# Calculated density and mean nearest-neighbour distance of crystals of four elements

Values of density and mean nearest-neighbour distance for 9 crystals of four elements are given below. They were calculated with VASP at the PBEsol level.

| crystal | structure | density (g/cm³) | mean nearest-neighbour distance (Å) |
|---|---|---|---|
| TlFeNiTe2 | I-4m2 | 8.54 | 2.7173 |
| Ni2PtRuSi4 | Pm | 8.46 | 2.3182 |
| Sn2Pb3Te3Se2 | Imm2 | 7.62 | 3.0652 |
| Al8Ni5Cu2Rh | Cmmm | 6.28 | 2.4971 |
| Ga4In3As5N2 | R3m | 5.70 | 2.2950 |
| MgZn4CdO6 | Cm | 5.47 | 1.9875 |
| Cd2GeSnP4 | Fmm2 | 4.75 | 2.4210 |
| CaZr2ZnO6 | P4/mmm | 4.67 | 2.2067 |
| LiNiBC | P4/nmm | 3.43 | 1.7570 |

- The mean nearest-neighbour distance ranges from 1.7570 Å for LiNiBC to 3.0652 Å for Sn2Pb3Te3Se2.
- Crystals with a higher density mostly have a larger mean nearest-neighbour distance as well.
- Compare Ni2PtRuSi4 with Al8Ni5Cu2Rh. The density is 8.46 g/cm³ for Ni2PtRuSi4 and 6.28 g/cm³ for Al8Ni5Cu2Rh. The mean nearest-neighbour distance is 2.3182 Å for Ni2PtRuSi4 and 2.4971 Å for Al8Ni5Cu2Rh, so Ni2PtRuSi4 has the smaller mean nearest-neighbour distance despite its higher density.
- The same happens for Ga4In3As5N2 and Cd2GeSnP4. Of the two, Ga4In3As5N2 has the higher density (5.70 g/cm³ vs. 4.75 g/cm³). Its mean nearest-neighbour distance is still smaller (2.2950 Å vs. 2.4210 Å).